### Table of distance to the site's neighbours and maximum gap near the Fermi level for point defects in crystals that contain arsenic

The table lists the distance to the site's neighbours and maximum gap near the Fermi level of 10 point defects in crystals that contain arsenic, calculated with PBE in GPAW.

| crystal | crystal structure | defect | mean distance to neighbours (Å) | max. gap near the Fermi level (eV) |
|---|---|---|---|---|
| Al2AsP | P-4m2 | 25% S | 2.465 | 1.14 |
| Ba4MgZnAs4 | I222 | 25% Cs | 3.581 | 1.07 |
| AlIn2AsP2 | P3m1 | S-doped, cell of 24 atoms | 2.601 | 0.61 |
| KAs4ClO6 | P6/mmm | Bi-doped, cell of 36 atoms | 2.176 | 2.90 |
| AlGa2As3 | Imm2 | 16.7% Si | 2.450 | 0.50 |
| Cu3AsS4 | Pmn2_1 | Se-doped, cell of 32 atoms | 2.428 | 1.04 |
| Ge2AsP | – | 16.7% Si, sheet | 2.398 | 0.89 |
| Al5GaAs6 | P3m1 | Zn-doped, cell of 36 atoms | 2.478 | 0.94 |
| AlGaSbAs | P3m1 | 11.1% Si | 2.453 | 0.33 |
| Ga3BAs4 | P-43m | C-doped, cell of 32 atoms | 1.613 | 0.55 |

Knowing the distance to the site's neighbours of a crystal in this table tells little about its maximum gap near the Fermi level. Of all entries, Ba4MgZnAs4 with 25% Cs has the largest distance to the site's neighbours (3.581 Å) and C-doped Ga3BAs4 the smallest distance to the site's neighbours (1.613 Å).